Consider the 16 crystals of two elements in the table below, whose Fermi velocities have been obtained from rSCAN calculations run in GPAW. Before these calculations, the structures were relaxed with PBE+D3(BJ), a different method. Only the mean atomic mass does not stem from the calculations, since the formula already determines it.

| crystal | mean atomic mass (u) | mean Fermi velocity (×10⁵ m/s) |
|---|---|---|
| VS2 (CdI2 type) | 38.35 | 3.4 |
| NbS2 (CdI2 type) | 52.34 | 5.0 |
| NbS2 (R3m) | 52.34 | 2.4 |
| TiSe2 (CdI2 type) | 68.60 | 4.0 |
| TaS2 (R-3m) | 81.69 | 6.4 |
| TaS2 (R3m) | 81.69 | 2.8 |
| NbSe2 (R3m) | 83.62 | 2.6 |
| PtAs2 (I4/mmm) | 114.97 | 7.2 |
| ZrTe2 (CdI2 type) | 115.47 | 5.3 |
| PtSe2 (CdI2 type) | 117.67 | 4.5 |
| PtSn2 (I4/mmm) | 144.17 | 9.0 |
| HfTe2 (CdI2 type) | 144.56 | 4.9 |
| PtSb2 (I4/mmm) | 146.20 | 7.9 |
| PtTe2 (CdI2 type) | 150.09 | 5.9 |
| PtPb2 (I4/mmm) | 203.16 | 7.8 |
| PtBi2 (I4/mmm) | 204.35 | 8.3 |

As a rule, though not without exceptions, a higher Fermi velocity goes together with a higher mean atomic mass in this table. One exception is NbS2 (CdI2 type) compared with NbSe2. Its Fermi velocity of 5.0 ×10⁵ m/s exceeds the 2.6 ×10⁵ m/s of NbSe2, while its mean atomic mass of 52.34 u is lower than the 83.62 u of NbSe2. Once more the tendency fails for TaS2 (R-3m) and PtSe2. Of the two, TaS2 (R-3m) shows the higher Fermi velocity, 6.4 ×10⁵ m/s against 4.5 ×10⁵ m/s, but TaS2 (R-3m)'s mean atomic mass of 81.69 u is lower than the value of 117.67 u obtained for PtSe2.